The Young's modulus, elastic constant C44, density and elastic constant C12 shown below were computed for 13 crystals that contain cobalt using SevenNet-l3i5 in SevenNet.

```
crystal                Young's modulus (GPa)  C44 (GPa)  density (g/cm³)  C12 (GPa)
HfCoPt6 (P4/mmm)                      210.66      97.44           18.694     197.83
CoNiPt (P3m1)                         170.33      62.63           13.273     119.27
TaCo4Mo (F-43m)                       247.99     110.80           11.450     176.91
MnCoNiPb (F-43m)                       88.80      68.71           10.993     120.13
HfCoSi (half-Heusler)                 139.72      49.75            9.074      93.29
Zr3Co3SiGe2 (P-6)                     154.31      78.79            7.517     113.22
LaCo2C2 (I4/mmm)                      125.29      15.55            7.431      83.85
SrCoNiAs2 (I-4m2)                      57.71      27.47            6.465      38.97
VCo3Si4 (R3)                          191.94      75.34            6.052     141.58
VCoNiSi6 (I4mm)                       103.30      70.31            4.502     160.39
Al4Co (R-3m)                           73.65      21.39            3.700      86.01
Mg11Co2 (I-43m)                        42.82      12.37            2.523      30.63
Li11Co2 (I-43m)                        35.61      13.14            1.506      12.66
```

At one end of the range stands TaCo4Mo, with a Young's modulus of 247.99 GPa, and at the other Li11Co2, with 35.61 GPa. On the whole, the Young's modulus is higher where the elastic constant C44 is higher, although the trend is not strict. An example of an exception is provided by MnCoNiPb and HfCoSi. The elastic constant C44 is higher for MnCoNiPb (68.71 GPa) than for HfCoSi (49.75 GPa), but the Young's modulus is lower for MnCoNiPb, at 88.80 GPa against 139.72 GPa.